# Calculated bulk modulus and volume per atom for crystals that contain germanium

For 18 crystals that contain germanium, bulk modulus and volume per atom were computed with PET-OMat-S, using UPET 0.3.1, and are collected below.

```
crystal        structure  bulk modulus (GPa)  volume per atom (Å³)
Ta3Si5Ge              Cm               168.2                  15.0
HfMn3Fe3Si5Ge         P1               161.4                  12.7
Al2Co4Si3Ge           Cm               160.9                  12.8
CoNiSiGe              Pm               159.8                  12.7
CoGe           NiAs type               154.1                  13.8
PdPt3SiGe3            Pm               142.3                  16.4
Ni3PdSi2Ge2           Pm               141.7                  13.7
ZrTi2TaSi6Ge2         C2               134.8                  15.4
Zn2Fe3RuGe2         I4mm               127.5                  12.7
Hf2Si3Ge              C2               126.9                  16.7
Zr10Ge7            P-31m               115.3                  19.7
Ge3Sn3N8             P-6                93.9                  14.7
Si6Ge3Sn2C            P1                75.2                  21.1
Si3Ge2PbC2            Pm                66.3                  17.0
Si3Ge7               R3m                65.2                  22.7
BeCu2GeTeSe3          P1                59.6                  22.1
Si3Ge8Pb3             Cm                48.1                  26.3
Ba4Si5Ge3             C2                40.5                  27.0
```

Of all entries, Ta3Si5Ge comes out with the highest bulk modulus (168.2 GPa) and Ba4Si5Ge3 with the lowest bulk modulus (40.5 GPa). As a rule, though with exceptions, the bulk modulus is lower in crystals whose volume per atom is larger. Compared with Zn2Fe3RuGe2, Ta3Si5Ge has a larger volume per atom, 15.0 Å³ against 12.7 Å³, and nevertheless a higher bulk modulus, 168.2 GPa against 127.5 GPa. Among the 3 crystals that contain cobalt, the mean bulk modulus comes to 158.3 GPa, while the others have a mean of 104.5 GPa. The volume per atom of Hf2Si3Ge is 16.7 Å³, close to the 17.0 Å³ of Si3Ge2PbC2, yet the bulk modulus is 126.9 GPa for one and 66.3 GPa for the other.

Not all of these crystals are known to be makeable, and calculations like these cannot tell. Some are paper crystals only.